Results for crystals that contain lead: formation energy and effective electron mass

For this sheet I ran r2SCAN calculations in GPAW on 11 crystals that contain lead. The table gives the resulting formation energy and effective electron mass.

| crystal | structure | formation energy (eV/atom) | electron mass (mₑ) |
|---|---|---|---|
| ZrAl2PbO6 | R32 | -2.770 | 1.333 |
| BePbS2 | P3m1 | -0.695 | 0.544 |
| SnPbI2F2 | P4mm | -1.615 | 0.400 |
| ZnSnPbCl6 | P312 | -1.189 | 0.350 |
| TaPb2BiO6 | Fm-3m | -1.750 | 0.342 |
| CaPbO3 | I4/mcm | -1.839 | 0.213 |
| BaSn2PbO6 | Pmm2 | -2.008 | 0.254 |
| Ag2GePbTe4 | Ama2 | -0.166 | 0.722 |
| Ba4SnPbO8 | Cmmm | -2.399 | 0.466 |
| LaNbPb2O6 | Pmm2 | -2.392 | 0.410 |
| Mg2Pb | antifluorite | -0.197 | 0.226 |

Knowing the formation energy of a crystal in this table tells me little about its effective electron mass.

Whether all of these crystals can be made is not something these calculations show, and some exist only on paper.